Calculated volume per atom and density of crystals that contain beryllium

Below are the volume per atom and density of 12 crystals that contain beryllium. They were calculated, not measured. The method was PBE, and the program was the unnamed code. Mean atomic masses come from the formulas alone. No calculation was needed for them. Known property of PBE: slightly too large volumes. Consequence: slightly too low densities.

```
crystal   structure  volume per atom (Å³)  mean atomic mass (u)  density (g/cm³)
Be5Te          P31m                  13.6                    29              3.5
BeCd      CsCl type                  15.0                    61              6.7
Be4Se3        P-62m                  22.3                    39              2.9
BaBe3         Fm-3m                  18.7                    41              3.7
BeC        P6_3/mmc                   7.1                    11              2.5
BeCd2Se3       P4mm                  22.4                    78              5.8
ZnBe3Se4      I-42m                  18.8                    51              4.5
Be2S3            C2                  16.0                    23              2.4
Be2As          R-3m                  13.2                    31              3.9
Be2H3            P1                   9.9                     4              0.7
Zr2BeMo3      P-6m2                  22.2                    80              6.0
BeS          P4/mmm                  13.5                    21              2.5
```

BeCd2Se3 has the largest volume per atom of the table, 22.4 Å³. BeC has the smallest, 7.1 Å³. Where the mean atomic mass is higher, the volume per atom is mostly larger too. Compare BeCd with Be4Se3. BeCd has the higher mean atomic mass of the two, 61 u against 39 u. Its volume per atom is still smaller, 15.0 Å³ against 22.3 Å³. This pair is an exception. Taken together, the 3 crystals that contain selenium average 21.2 Å³ in volume per atom. The remaining crystals average 14.4 Å³.